Computed band gaps of crystals of space group Amm2

Listed here are 10 crystals of space group Amm2 together with their band gaps. The calculations used HSE06 as implemented in VASP 6.6.1. Geometries come from a prior relaxation with r2SCAN. Mean atomic masses come straight from the formulas, not from the calculations.

```
crystal	mean atomic mass (u)	band gap (eV)
Nb2PtW	141.2	0.00
AlAgTe2	97.5	0.00
AlGa2InSb4	96.0	0.72
Al2In4B2Sb7As	91.4	0.43
Cu4Hg2GeSnS8	68.9	0.95
AlAgS2	49.7	0.79
Ba3ZrTi2O9	49.5	4.10
Y4ZrHfO10	49.1	5.83
YSc2In2N5	47.8	1.66
TaNb2VO10	41.3	3.21
```

The mean atomic mass barely separates AlAgS2 (49.7 u) from Ba3ZrTi2O9 (49.5 u), whereas the band gap does: 0.79 eV against 4.10 eV. Crystals with a higher mean atomic mass mostly have a smaller band gap. The trend does not hold for Ba3ZrTi2O9 and YSc2In2N5. Although the mean atomic mass of Ba3ZrTi2O9 is higher (49.5 u versus 47.8 u), its band gap is larger (4.10 eV versus 1.66 eV). The mean band gap is 4.38 eV among the 3 crystals that contain oxygen and 0.65 eV among the others.